Using VASP at the PBE level, we computed the distance to the site's neighbours and substitution energy of 12 lead-doped crystals. The table collects these results.

```
crystal     crystal structure                      defect  mean distance to neighbours (Å)  substitution energy (eV)
Y3Sc2AlN6                P3m1  Pb-doped, cell of 36 atoms                             2.46                      6.63
AlGa2InO6                  R3  Pb-doped, cell of 40 atoms                             2.34                      2.56
MgAl3B8                P6/mmm  Pb-doped, cell of 48 atoms                             2.70                      4.06
LiPd3              Cu3Au type  Pb-doped, cell of 32 atoms                             2.84                      0.46
AlGa2As3                 P3m1  Pb-doped, cell of 24 atoms                             2.75                      1.65
AlBO3                    R-3c  Pb-doped, cell of 40 atoms                             2.28                      7.01
AlInP2                     Cm  Pb-doped, cell of 32 atoms                             2.70                      2.38
NiSb2                    Pnnm  Pb-doped, cell of 24 atoms                             2.78                      0.40
CaMn2Sb2                P-3m1  Pb-doped, cell of 30 atoms                             2.77                      1.33
Al3Ga2InN6                 Cm  Pb-doped, cell of 24 atoms                             2.23                      4.40
AgSbTe2                  R-3m  Pb-doped, cell of 28 atoms                             3.18                     -0.17
Li16Nb2N8O                R-3  Pb-doped, cell of 27 atoms                             2.92                      3.52
```

Compare the distance to the site's neighbours with the substitution energy: where the first is larger, the second is usually lower. Compare Pb-doped Li16Nb2N8O with Pb-doped AlGa2As3. Although Pb-doped Li16Nb2N8O has the larger distance to the site's neighbours of the two (2.92 Å against 2.75 Å), its substitution energy of 3.52 eV is higher than the 1.65 eV of Pb-doped AlGa2As3. If we take only the 7 crystals that contain aluminium, we find a mean distance to the site's neighbours of 2.49 Å, compared with 2.90 Å for all others.

We treat the defects as neutral, and the defect energies are given for exchange of atoms with the pure elements.